Using UPET with PET-OMat-S+D3(BJ), we calculated the change in volume per atom and distance to the site's neighbours of 10 point defects in crystals that contain arsenic, and the results are collected in the table.

<table>
<tr><th>crystal</th><th>crystal structure</th><th>defect</th><th>change in volume (%)</th><th>mean distance to neighbours (Å)</th></tr>
<tr><td>GaInSbAs</td><td>R3m</td><td>25% Sn</td><td>2.94</td><td>2.700</td></tr>
<tr><td>AlGa2InAs4</td><td>R3m</td><td>Hg-doped, cell of 48 atoms</td><td>0.77</td><td>2.619</td></tr>
<tr><td>AlGa5Sb2As4</td><td>Cm</td><td>Ge-doped, cell of 24 atoms</td><td>0.43</td><td>2.547</td></tr>
<tr><td>Al3GaSb3As</td><td>R3m</td><td>8.33% Sn</td><td>0.26</td><td>2.612</td></tr>
<tr><td>In2AsP</td><td>P3m1</td><td>16.7% Si</td><td>−0.34</td><td>2.629</td></tr>
<tr><td>SbAs3Te6</td><td>P2_1/m</td><td>Si-doped, cell of 40 atoms</td><td>−0.58</td><td>2.754</td></tr>
<tr><td>Ga4InAs3P2</td><td>R3m</td><td>Ge-doped, cell of 40 atoms</td><td>−1.06</td><td>2.455</td></tr>
<tr><td>Al3As2P</td><td>P3m1</td><td>Be-doped, cell of 36 atoms</td><td>−1.46</td><td>2.252</td></tr>
<tr><td>Al5GaAs3P3</td><td>P3m1</td><td>O-doped, cell of 36 atoms</td><td>−2.03</td><td>2.239</td></tr>
<tr><td>Ga3In2As5</td><td>I-4m2</td><td>Be-doped, cell of 30 atoms</td><td>−2.20</td><td>2.284</td></tr>
</table>

Values of distance to the site's neighbours range from 2.239 Å for O-doped Al5GaAs3P3 up to 2.754 Å for Si-doped SbAs3Te6. Across the table, change in volume per atom mostly increases along with distance to the site's neighbours, so a larger distance to the site's neighbours tends to mean a larger change in volume per atom. Si-doped SbAs3Te6 and Hg-doped AlGa2InAs4 run against this tendency: Si-doped SbAs3Te6 has the larger distance to the site's neighbours of the two (2.754 Å against 2.619 Å), yet its change in volume per atom is smaller (−0.58 % against 0.77 %). Crystals that contain antimony, 4 in all, reach a mean distance to the site's neighbours of 2.653 Å. The remaining ones come to 2.413 Å.